Computed values of density and volume per atom for crystals that contain molybdenum

For 10 crystals that contain molybdenum, the density and volume per atom were calculated with PW91, using SIESTA, and the results are collected in the following table. Unlike the other columns, the mean atomic mass is obtained from the formula alone and was not calculated.

| crystal | structure | mean atomic mass (u) | density (g/cm³) | volume per atom (Å³) |
|---|---|---|---|---|
| BaMoP2O8 | C2/m | 35.27 | 4.04 | 14.506 |
| TiMoN2 | P-6 | 42.96 | 6.70 | 10.655 |
| BaMoO3 | cubic perovskite | 56.26 | 6.93 | 13.480 |
| NbNi6Mo | P2_1/m | 67.63 | 9.27 | 12.120 |
| Ni3Mo | Pmmn | 68.01 | 9.50 | 11.882 |
| WMo | CsCl type | 139.90 | 14.48 | 16.048 |
| W3Mo | R-3m | 161.87 | 16.67 | 16.124 |
| W3Mo | P-1 | 161.87 | 16.67 | 16.122 |
| W3Mo | Immm | 161.87 | 16.67 | 16.121 |
| W3Mo | P2/m | 161.87 | 16.68 | 16.116 |

- The volume per atom and the mean atomic mass are seen to rise together in most cases, so that crystals with a larger volume per atom tend to show a higher mean atomic mass.
- Exceptions do occur. For BaMoP2O8, a volume per atom of 14.506 Å³ is found together with a mean atomic mass of 35.27 u, and for Ni3Mo, a volume per atom of 11.882 Å³ together with a mean atomic mass of 68.01 u. Thus BaMoP2O8 has the larger volume per atom, but its mean atomic mass is lower.
- If the crystals that contain tungsten are taken separately, 5 in number, their mean volume per atom is found to be 16.106 Å³, compared with 12.529 Å³ for the remainder.
- The volume per atom ranges from 10.655 Å³ for TiMoN2 to 16.124 Å³ for W3Mo (R-3m).